**Calculated band gap and ionisation energy for sheets that contain sulfur**

This table covers 11 sheets that contain sulfur. For each, the band gap and ionisation energy were computed with HSE06@PBE. GPAW was used. A separate method, LDA, was used earlier to relax the structures.

```
crystal     band gap (eV)  ionisation energy (eV)
SnS2                 2.44                   7.281
MoS2                 2.39                   6.037
GaInSeS              2.36                   6.256
PbS                  2.10                   4.596
ZrS2                 2.05                   6.881
Sn2SeS               1.23                   4.258
Sb4Te3S3             1.10                   5.203
Sn8TeSe4S3           1.08                   4.221
Sb2Te2S              1.02                   5.017
Sn4TeSe2S            0.72                   3.964
GeBi2Te2S2           0.58                   5.172
```

In most cases, a larger band gap goes with a higher ionisation energy. Exceptions may occur. Against this tendency, the ionisation energy of PbS (4.596 eV) is lower than that of Sb4Te3S3 (5.203 eV), although PbS has a larger band gap (2.10 eV against 1.10 eV). The crystals that contain tellurium number 5. A mean band gap of 0.90 eV is found for them, against 2.09 eV for the rest.